Crystals that contain copper: calculated Fermi velocity and density of states near the Fermi level

Listed here are 11 crystals that contain copper together with their Fermi velocity and density of states near the Fermi level, as calculated in VASP at the MS2 level. Structural relaxation was carried out separately, with PBEsol, before these values were calculated. The mean atomic mass is not a calculated result but follows directly from the formula.

```
crystal	structure	mean Fermi velocity (×10⁵ m/s)	mean atomic mass (u)	DOS within 0.2 eV of the Fermi level (states/eV per atom)
AlCuNCl	R3m	2.5	35.0	0.44
Ni2CuW	Heusler	2.8	91.2	0.76
AlCuBrN	R3m	3.2	46.1	0.38
TiNi2Cu	Heusler	3.4	57.2	0.88
AlCuIN	R3m	4.1	57.9	0.36
LaCu2	P6/mmm	5.4	88.7	0.60
Ni2CuSn	Heusler	6.5	74.9	0.52
InCuAu2	P3m1	8.8	143.1	0.27
CuAu2Sn	P-6m2	9.5	144.0	0.35
CuAu	P4/mmm	10.9	130.3	0.31
CuSn	NiAs type	12.0	91.1	0.31
```

There is a broad tendency for the Fermi velocity to fall as the density of states near the Fermi level rises, with some exceptions. TiNi2Cu and AlCuNCl run against this trend. The density of states near the Fermi level of TiNi2Cu is higher (0.88 states/eV per atom versus 0.44 states/eV per atom), while its Fermi velocity is higher (3.4 ×10⁵ m/s versus 2.5 ×10⁵ m/s). In terms of density of states near the Fermi level, TiNi2Cu comes top with 0.88 states/eV per atom and InCuAu2 bottom with 0.27 states/eV per atom.